# Calculated shear modulus, mean nearest-neighbour distance, product of resistivity and mean free path and Drude plasma energy of crystals that contain zinc

For this exercise we take 7 crystals that contain zinc and tabulate their shear modulus, mean nearest-neighbour distance, product of resistivity and mean free path and Drude plasma energy, values that were calculated with PBE using VASP.

| crystal | structure | shear modulus (GPa) | mean nearest-neighbour distance (Å) | resistivity × mean free path (×10⁻¹⁶ Ω m²) | Drude plasma energy (eV) |
|---|---|---|---|---|---|
| YZn2Cu | Heusler | 17 | 2.8322 | 14.622 | 4.5 |
| ZnCo3C | Pm-3m | 114 | 2.0212 | 14.095 | 2.9 |
| ZnPd | P4/mmm | 51 | 2.6733 | 11.435 | 7.0 |
| LiZn5 | P-62m | 34 | 2.7005 | 11.246 | 7.3 |
| Li5Zn | P-62m | 9 | 2.8267 | 11.131 | 5.8 |
| ZnNi3C | Pm-3m | 60 | 2.0431 | 11.035 | 3.5 |
| ZnCu | CsCl type | 33 | 2.5713 | 7.231 | 9.6 |

The mean nearest-neighbour distance and the shear modulus tend to move in opposite directions: where the mean nearest-neighbour distance is larger, the shear modulus is usually lower. One exception is YZn2Cu compared with Li5Zn. Its mean nearest-neighbour distance of 2.8322 Å exceeds the 2.8267 Å of Li5Zn, while its shear modulus of 17 GPa is higher than the 9 GPa of Li5Zn.

A similar mean nearest-neighbour distance does not guarantee a similar shear modulus. For ZnCo3C and ZnNi3C the mean nearest-neighbour distance is 2.0212 Å and 2.0431 Å, but the shear modulus is 114 GPa and 60 GPa. Of all the crystals in the table, ZnCo3C has the highest shear modulus, 114 GPa, and Li5Zn the lowest, 9 GPa.